# Table of mean nearest-neighbour distance and density for crystals that contain zirconium

The table contains 10 crystals that contain zirconium together with their mean nearest-neighbour distance and density, which were calculated with RPBE in Quantum ESPRESSO.

| crystal | structure | mean nearest-neighbour distance (Å) | density (g/cm³) |
|---|---|---|---|
| ZrSiO4 | I-4m2 | 1.85 | 4.282 |
| ZrGeO4 | I-4m2 | 1.96 | 4.836 |
| ZrHfO4 | I-4m2 | 2.09 | 6.283 |
| ZrBe5 | P6/mmm | 2.27 | 3.548 |
| SrZrO3 | cubic perovskite | 2.27 | 5.091 |
| ZrN | rock salt | 2.31 | 7.118 |
| ZrN | NiAs type | 2.31 | 7.116 |
| ZrC | rock salt | 2.36 | 6.494 |
| ZrSeO | P4/nmm | 2.46 | 6.673 |
| Zr2TeN | Pmm2 | 2.55 | 7.125 |

Zr2TeN had the highest density of all the crystals, 7.125 g/cm³, whereas the density of ZrBe5 was the lowest, 3.548 g/cm³. I found that a larger mean nearest-neighbour distance usually went together with a higher density.

This did not hold for ZrBe5 and ZrGeO4. The mean nearest-neighbour distance of ZrBe5 was larger, 2.27 Å against 1.96 Å, yet its density was lower, 3.548 g/cm³ against 4.836 g/cm³. ZrSeO and ZrN (rock salt) likewise went against the tendency. In our results ZrSeO showed the larger mean nearest-neighbour distance (2.46 Å versus 2.31 Å) together with a lower density (6.673 g/cm³ versus 7.118 g/cm³).